Table of effective electron mass, volume per atom and effective hole mass for a set of crystals of four elements

Here are 13 crystals of four elements with their effective electron mass, volume per atom and effective hole mass. Every value was computed with PBE, and the runs were done in VASP 6.6.1.

```
crystal	structure	electron mass (mₑ)	volume per atom (Å³)	hole mass (mₑ)
AlGa5As3P3	Pm	0.072	22.220	0.16
MgZn2CdO4	R3m	0.155	13.403	0.58
CaZnCd2O4	Pm	0.180	16.002	0.51
Cs2GePbBr6	I4/m	0.201	38.784	0.16
Cs2Zn3TeN2	P6/mmm	0.211	31.500	0.51
Mg2ZnCdO4	Imm2	0.217	10.953	0.76
Al3InCd2O8	R-3m	0.249	11.663	1.77
Si2GeSnO8	P-1	0.297	9.497	1.41
Mg9ZnCd2O12	C2/m	0.327	10.335	1.03
Al3In3WO12	R3	0.343	11.339	5.83
BeAl2P2S	P-6m2	0.356	18.878	0.41
Na2CdAu4S4	Ibam	0.362	23.241	1.07
Sc2GeSe3S	Imm2	0.462	23.170	0.50
```

The largest volume per atom belongs to Cs2GePbBr6 and the smallest volume per atom to Si2GeSnO8, with 38.784 Å³ and 9.497 Å³ respectively. The volume per atom and the effective hole mass pull in opposite directions. A larger volume per atom usually means a smaller effective hole mass. Compare Na2CdAu4S4 with CaZnCd2O4: the volume per atom is larger for Na2CdAu4S4 (23.241 Å³ against 16.002 Å³), while the effective hole mass is larger (1.07 mₑ against 0.51 mₑ). Cs2Zn3TeN2 and AlGa5As3P3 break the pattern as well: Cs2Zn3TeN2 has the larger volume per atom (31.500 Å³ against 22.220 Å³), yet its effective hole mass is larger than that of AlGa5As3P3 (0.51 mₑ against 0.16 mₑ). For the 7 entries that contain oxygen, the mean volume per atom comes to 11.885 Å³, while the remaining crystals average 26.299 Å³.